For 6 point defects in crystals that contain indium the table gives distance to the site's neighbours, change in volume per atom and density of states near the Fermi level, each value calculated at the LDA level with Quantum ESPRESSO 7.5.

```
crystal     crystal structure                      defect  mean distance to neighbours (Å)  change in volume (%)  DOS within 0.4 eV of the Fermi level (states/eV per atom)
Sc3Ga3In2               P-6m2                      25% Cd                            3.046                 -0.61                                                       0.84
Ti4AlInC2               P-6m2  Zn-doped, cell of 32 atoms                            2.942                 -0.09                                                       0.42
In2Pt10AsP               Pmmm                      10% Ga                            2.789                  1.14                                                       0.33
TiMnIn2O6               P-6m2  Pb-doped, cell of 30 atoms                            2.487                  2.23                                                       0.22
In3As2N                  P3m1                      25% Ge                            2.604                 -0.74                                                       0.21
GaIn5As3N3               P31m                      20% Ge                            2.420                 -1.14                                                       0.18
```

Sc3Ga3In2 with 25% Cd comes out with the largest distance to the site's neighbours in the table, 3.046 Å, while GaIn5As3N3 with 20% Ge has the smallest, 2.420 Å. Looking across the table, a higher density of states near the Fermi level tends to come with a larger distance to the site's neighbours. An exception is Pb-doped TiMnIn2O6: its density of states near the Fermi level is higher than that of In3As2N with 25% Ge (0.22 states/eV per atom against 0.21 states/eV per atom), yet its distance to the site's neighbours is smaller (2.487 Å against 2.604 Å). If you split the table, the 3 crystals that contain arsenic come to a mean distance to the site's neighbours of 2.604 Å, and the rest to 2.825 Å.